# Calculated mean nearest-neighbour distance and density for crystals that contain silicon

Calculated mean nearest-neighbour distance and density are given for 13 crystals that contain silicon. The calculations were done with MACE-MPA-0 in MACE. No calculation gives the mean atomic mass. It is read from the formula.

| crystal | structure | mean atomic mass (u) | mean nearest-neighbour distance (Å) | density (g/cm³) |
|---|---|---|---|---|
| Hf4Ni4SiGe3 | P-43m | 99.56 | 2.52 | 9.988 |
| PtSiGe | P4/mmm | 98.60 | 2.53 | 9.358 |
| Ni3PtSi2Ge2 | Amm2 | 71.57 | 2.42 | 8.974 |
| ZrHf3Si4 | Pm | 92.38 | 2.57 | 8.939 |
| ZrTaSi4 | Amm2 | 64.09 | 2.54 | 6.794 |
| Ti4Ni5SiGe2 | C2 | 54.86 | 2.48 | 6.738 |
| VMo2Si6 | Fmmm | 45.71 | 2.59 | 5.697 |
| SiGe4Sn3 | R3 | 84.34 | 2.56 | 5.560 |
| Zr2NbSiO8 | P-4m2 | 35.95 | 1.98 | 5.453 |
| Nb2Si3C5 | R3m | 33.01 | 1.96 | 4.593 |
| Mg2SiGeO6 | C2/m | 24.53 | 1.89 | 4.564 |
| Sr4AlGa3Si4H4 | P3m1 | 43.94 | 2.12 | 3.885 |
| Si5Ge | Imm2 | 35.51 | 2.37 | 2.824 |

Of all entries, the density of Hf4Ni4SiGe3 is highest (9.988 g/cm³). That of Si5Ge is lowest (2.824 g/cm³). When the crystals are compared, a higher density is usually matched by a higher mean atomic mass. Against this tendency, the mean atomic mass of ZrTaSi4 (64.09 u) is lower than that of SiGe4Sn3 (84.34 u), although ZrTaSi4 has a higher density (6.794 g/cm³ against 5.560 g/cm³). Why is SiGe4Sn3 less dense than ZrTaSi4 despite heavier atoms? The volume per atom is 25.19 Å³ for SiGe4Sn3 and 15.66 Å³ for ZrTaSi4. Density equals the mean atomic mass divided by this volume, so the larger volume of SiGe4Sn3 explains the result. For SiGe4Sn3, the density is 5.560 g/cm³, and for Zr2NbSiO8, 5.453 g/cm³. These are nearly the same. The mean atomic mass values, 84.34 u and 35.95 u, are not. These results do not establish that all of the crystals can be made. Some exist only on paper.